## Calculated Drude plasma energy and formation energy of crystals that contain molybdenum

We consider 13 crystals that contain molybdenum. Their Drude plasma energy and formation energy were calculated at the PBEsol level with the unnamed plane-wave code and are listed in the table. The column for the mean atomic mass is derived from the formula rather than from the calculations.

| crystal | structure | Drude plasma energy (eV) | formation energy (eV/atom) | mean atomic mass (u) |
|---|---|---|---|---|
| Ru2WMo | P4/mmm | 8.7 | 0.06 | 120.5 |
| TaMo | CsCl type | 8.2 | −0.19 | 138.4 |
| NbMo | Cmme | 7.6 | −0.07 | 94.4 |
| TaMo3 | Fm-3m | 7.4 | −0.12 | 117.2 |
| TaWMo | I4mm | 7.0 | −0.15 | 153.6 |
| IrMo | P-3m1 | 6.5 | −0.06 | 144.1 |
| CoNiMo2 | Pmmm | 5.9 | −0.02 | 77.4 |
| WMoN | I4_1md | 5.3 | −0.32 | 97.9 |
| NbRuMo2 | F-43m | 5.2 | −0.02 | 96.5 |
| ZrMo2CN2 | Imm2 | 5.1 | −0.68 | 53.9 |
| TiMoSi4 | C2/m | 4.7 | −0.56 | 42.7 |
| V2Mo | cubic Laves | 4.4 | 0.01 | 65.9 |
| WMoSi3Ge | P4mm | 2.5 | −0.42 | 72.8 |

Among these crystals, Ru2WMo has the highest Drude plasma energy, 8.7 eV, and WMoSi3Ge the lowest, 2.5 eV. Crystals with a higher Drude plasma energy tend to have a higher mean atomic mass as well, although the trend is not strict. An example that departs from the trend is Ru2WMo. Its Drude plasma energy of 8.7 eV lies above the 7.0 eV of TaWMo, yet its mean atomic mass is lower: 120.5 u against 153.6 u. One more departure from the trend concerns NbMo and IrMo, where the crystal with the higher Drude plasma energy, NbMo at 7.6 eV against 6.5 eV, does not have the expected mean atomic mass: its value of 94.4 u is lower than the 144.1 u found for IrMo. The 3 crystals that contain tantalum have a mean Drude plasma energy of 7.5 eV, the others one of 5.6 eV.